## Calculated maximum gap near the Fermi level, distance to the site's neighbours and change in volume per atom of point defects in crystals that contain tungsten

For 11 point defects in crystals that contain tungsten, the table gives the maximum gap near the Fermi level, distance to the site's neighbours and change in volume per atom. The calculations used r2SCAN as implemented in VASP 6.6.1.

| crystal | crystal structure | defect | max. gap near the Fermi level (eV) | mean distance to neighbours (Å) | change in volume (%) |
|---|---|---|---|---|---|
| WO3 | P-42_1m | 12.5% Bi | 1.735 | 2.04 | 2.441 |
| CaWO4 | I4_1/a | Ba-doped, cell of 24 atoms | 4.615 | 2.65 | 7.033 |
| SrWO4 | I4_1/a | 6.25% N | 2.808 | 1.86 | 0.784 |
| Li2WSnO6 | R3 | Hg-doped, cell of 40 atoms | 2.984 | 2.19 | 3.863 |
| MgWO4 | P2/c | In-doped, cell of 24 atoms | 3.562 | 2.16 | 3.078 |
| K2WO4 | C2/m | Nb-doped, cell of 28 atoms | 4.164 | 1.86 | 0.854 |
| HfWO5 | Cc | Nb-doped, cell of 28 atoms | 2.154 | 2.02 | 0.187 |
| Zn6WTeN8 | Pm | 6.25% C | 0.895 | 2.04 | 0.585 |
| ZnWO4 | P2/c | Hf-doped, cell of 24 atoms | 3.353 | 2.08 | 0.670 |
| Sr2NiWO6 | I4/m | Fe-doped, cell of 40 atoms | 0.454 | 2.02 | −0.234 |
| BaWO4 | I4_1/a | Cl-doped, cell of 24 atoms | 2.931 | 2.42 | 3.252 |

There is a tendency for the change in volume per atom to increase with the maximum gap near the Fermi level. Nb-doped K2WO4 and Hg-doped Li2WSnO6 go against this tendency. The maximum gap near the Fermi level of Nb-doped K2WO4 is larger (4.164 eV against 2.984 eV), yet its change in volume per atom is smaller (0.854 % against 3.863 %). The largest maximum gap near the Fermi level in the table is that of Ba-doped CaWO4, 4.615 eV. The smallest is that of Fe-doped Sr2NiWO6, 0.454 eV.